Table of computed surface energy, density of states near the Fermi level, work function and mean nearest-neighbour distance for films with (100) faces

The following table presents the surface energy, density of states near the Fermi level, work function and mean nearest-neighbour distance of 10 films with (100) faces, as calculated with PBE using GPAW.

| crystal | crystal structure | film | surface energy (J/m²) | DOS within 0.2 eV of the Fermi level (states/eV per atom) | work function (eV) | mean nearest-neighbour distance (Å) |
|---|---|---|---|---|---|---|
| GaSb(100) | I-4m2 | 8.3 Å | 0.348 | 0.38 | 4.47 | 2.8441 |
| ScCu3(100) | I4/mmm | 3.9 Å | 1.286 | 0.77 | 3.38 | 2.5612 |
| AlGa(100) | Aem2 | 4.6 Å | 0.678 | 0.49 | 4.36 | 2.5386 |
| TiAl4Cu(100) | P4/nmm | 6.1 Å | 1.088 | 0.80 | 4.28 | 2.5320 |
| TiPtSi2(100) | Pmn2_1 | 8.1 Å | 1.040 | 0.50 | 4.40 | 2.5206 |
| CoPtSiGe(100) | P2_1 | 4.8 Å | 0.707 | 0.88 | 4.76 | 2.3852 |
| TiSiGe(100) | Fdd2 | 4.9 Å | 1.127 | 0.50 | 4.65 | 2.3777 |
| Ti4CS(100) | I-4m2 | 8.9 Å | 1.084 | 0.77 | 3.49 | 2.1354 |
| CsO2(100) | I4/mmm | 8.9 Å | 0.181 | 2.15 | 3.50 | 1.8970 |
| FeCoN(100) | Pmn2_1 | 4.2 Å | 1.597 | 1.14 | 4.53 | 1.8481 |

- As a rule, though with some deviations, the crystals whose mean nearest-neighbour distance is larger are those whose density of states near the Fermi level is lower.
- One deviation concerns TiAl4Cu(100) and TiSiGe(100). The mean nearest-neighbour distance is larger for TiAl4Cu(100), at 2.5320 Å against 2.3777 Å, but the density of states near the Fermi level of TiAl4Cu(100), 0.80 states/eV per atom, is higher than that of TiSiGe(100), 0.50 states/eV per atom.
- Another exception concerns ScCu3(100), whose mean nearest-neighbour distance of 2.5612 Å is larger than the 2.5206 Å of TiPtSi2(100), while its density of states near the Fermi level of 0.77 states/eV per atom is nonetheless higher than the 0.50 states/eV per atom of TiPtSi2(100).
- Of all the entries, CsO2(100) shows the highest density of states near the Fermi level (2.15 states/eV per atom), while GaSb(100) shows the lowest density of states near the Fermi level (0.38 states/eV per atom).